## Computed elastic constant C12, maximum zone-centre phonon frequency without LO shift, Poisson's ratio and elastic constant C33 for crystals that contain tin

Below, 7 crystals that contain tin are listed together with their elastic constant C12, maximum zone-centre phonon frequency without LO shift, Poisson's ratio and elastic constant C33. All values were computed in UPET with PET-OMAD-S.

| crystal | structure | C12 (GPa) | max. phonon at Γ, no LO shift (cm⁻¹) | Poisson's ratio | C33 (GPa) |
|---|---|---|---|---|---|
| Si4SnC5 | R3m | 103.6 | 899.65 | 0.2016 | 475 |
| MgSnN2 | R3m | 86.5 | 660.14 | 0.2972 | 222 |
| AlSnBrN2 | I-4m2 | 75.1 | 827.01 | 0.2812 | 249 |
| Mg2GeSnP4 | I-4 | 50.4 | 370.09 | 0.3127 | 81 |
| Li2ZnSnS4 | I-42m | 42.8 | 386.83 | 0.3146 | 55 |
| SnPbC2 | P-4m2 | 39.6 | 583.98 | 0.2577 | 169 |
| Ge5Sn7 | P3m1 | 31.7 | 242.25 | 0.3080 | 90 |

A higher maximum zone-centre phonon frequency without LO shift is, for most entries, accompanied by a higher elastic constant C12. SnPbC2 and Mg2GeSnP4 run counter to this tendency. With 583.98 cm⁻¹, SnPbC2 has a higher maximum zone-centre phonon frequency without LO shift than Mg2GeSnP4 with 370.09 cm⁻¹, but a lower elastic constant C12: 39.6 GPa compared with 50.4 GPa.